For 9 crystals that contain iodine we calculated the band gap and volume per atom with rev-vdW-DF2, using VASP 6.6.1, and collected the results in the table below. The mean atomic mass in the table is not a result of the calculations. It follows directly from the formula.

```
crystal,structure,band gap (eV),mean atomic mass (u),volume per atom (Å³)
Ti2I3Cl3,Amm2,0.000,72.85,30.03
Ni2AsI,R3m,0.000,79.80,20.01
FeIBr,R3m,0.000,87.55,27.16
TiWP2I2,P-6m2,0.000,91.24,24.34
GePbI2Cl2,R-3m,1.187,100.75,33.16
ZnI2,CdI2 type,1.770,106.39,31.99
MgPbI4,R-3m,1.442,123.18,37.40
SnPbI2Br2,R3m,2.037,123.25,38.07
W4PI,P4mm,0.000,148.87,18.21
```

The volume per atom ranges from 18.21 Å³ for W4PI to 38.07 Å³ for SnPbI2Br2. Across the table, a larger band gap tends to go with a larger volume per atom. Compare ZnI2 with GePbI2Cl2. Although ZnI2 has the larger band gap (1.770 eV, against 1.187 eV), its volume per atom of 31.99 Å³ is smaller than the 33.16 Å³ of GePbI2Cl2. Averaging the volume per atom over the 3 crystals that contain lead gives 36.21 Å³. The same average over the other crystals gives 25.29 Å³.